Calculations with LDA in VASP give the band gaps of the 8 crystals that contain fluorine listed below. All calculations start from structures that had been relaxed with r2SCAN. Unlike the other columns, the mean atomic mass comes from the chemical formula, not from the calculations.

```
crystal    structure  mean atomic mass (u)  band gap (eV)
PbF2            Pnma                 81.73            4.1
BaAsF           Cmcm                 77.08            0.0
ZnPbF4        Cmc2_1                 58.10            4.2
SrZnF4        Cmc2_1                 38.17            4.2
LiGaPdF6       P-31c                 33.01            0.0
K3Mg2CdF9      P-3m1                 29.95            5.2
RbPF6            R-3                 28.80            7.3
NaScF4           P-6                 23.99            5.9
```

There is a tendency for the mean atomic mass to be lower in crystals whose band gap is larger. Compare ZnPbF4 with LiGaPdF6: a larger band gap for ZnPbF4 (4.2 eV against 0.0 eV) comes with a higher mean atomic mass (58.10 u against 33.01 u).